## Films with (110) faces, with calculated work function, surface energy, net spin moment per atom and density of states near the Fermi level

Values of work function, surface energy, net spin moment per atom and density of states near the Fermi level for 11 films with (110) faces. They were calculated in Quantum ESPRESSO 7.5 with PBE.

| crystal | crystal structure | film | work function (eV) | surface energy (J/m²) | net moment per atom (μB) | DOS within 0.2 eV of the Fermi level (states/eV per atom) |
|---|---|---|---|---|---|---|
| MnFeNi2(110) | P4mm | 5.2 Å | 4.45 | 1.965 | 1.974 | 1.09 |
| FeNi(110) | P4/nmm | 3.5 Å | 4.53 | 2.270 | 1.840 | 1.25 |
| FeCo2Pd(110) | P4mm | 3.7 Å | 4.67 | 1.988 | 1.754 | 1.01 |
| Co(110) | fcc | 11.2 Å | 4.44 | 2.484 | 1.740 | 1.17 |
| MnCoNiPd(110) | Pmm2 | 8.6 Å | 4.69 | 1.623 | 1.663 | 0.94 |
| MnGaCo2(110) | Heusler | 6.1 Å | 4.66 | 2.070 | 1.226 | 0.98 |
| BeFeNi2(110) | P4/mmm | 3.6 Å | 4.75 | 2.347 | 0.872 | 0.87 |
| CoNi2Cu(110) | P4mm | 3.5 Å | 4.80 | 2.066 | 0.821 | 1.48 |
| Fe3C2(110) | I4/mmm | 6.0 Å | 4.95 | 0.708 | 0.764 | 0.71 |
| NiPt(110) | P4/mmm | 9.6 Å | 5.29 | 2.052 | 0.599 | 1.56 |
| Ni3Pd2(110) | I4/mmm | 5.7 Å | 4.88 | 1.773 | 0.590 | 1.71 |

Work function ranges from 4.44 eV for Co(110) to 5.29 eV for NiPt(110). Net spin moment per atom and work function tend to move in opposite directions. Where the net spin moment per atom is larger, the work function is mostly smaller. FeNi(110) goes against this: its net spin moment per atom is larger than that of Co(110) (1.840 μB against 1.740 μB), yet its work function is larger (4.53 eV against 4.44 eV).